Here we have 8 point defects in crystals that contain oxygen, and for each one the maximum gap near the Fermi level, defect formation energy and maximum shift of a host atom were calculated with PBEsol, using VASP 6.6.1.

```
crystal	crystal structure	defect	max. gap near the Fermi level (eV)	defect formation energy (eV)	max. shift of a host atom (Å)
MgSe2O5	Pbcn	Mg interstitial, cell of 33 atoms	2.6	-1.6	1.241
ZrHfO4	P2_1	Hf vacancy, cell of 23 atoms	3.3	17.0	0.827
SnSiO4	Cmmm	Si vacancy, +0.8% biaxial strain in the (001) plane, cell of 23 atoms	2.1	13.5	0.364
MgZnO2	P3m1	O vacancy (next to 3 Mg and 1 Zn), cell of 35 atoms	1.7	5.4	0.304
K2TaNbO6	P4/mmm	Li interstitial, cell of 31 atoms	1.8	-0.5	0.284
LiTaO3	R3c	O vacancy, cell of 39 atoms	3.0	6.6	0.113
NaRhO2	R-3m	O vacancy, cell of 27 atoms	1.0	3.0	0.091
Mg2ZnO3	P-3m1	O vacancy (next to 6 Mg), cell of 23 atoms	1.1	6.8	0.015
```

The maximum shift of a host atom and the maximum gap near the Fermi level go the same way on the whole, in that the larger the one, the larger the other, as a rule rather than without fail. Compare the Si vacancy in SnSiO4 with the O vacancy in LiTaO3. The maximum shift of a host atom is larger for the Si vacancy in SnSiO4 (0.364 Å against 0.113 Å), but the maximum gap near the Fermi level of the Si vacancy in SnSiO4 is smaller (2.1 eV against 3.0 eV). Of all the crystals here, the maximum gap near the Fermi level is largest for the Hf vacancy in ZrHfO4 (3.3 eV) and smallest for the O vacancy in NaRhO2 (1.0 eV). These are neutral defects, and each energy is for atoms exchanged with the pure elements.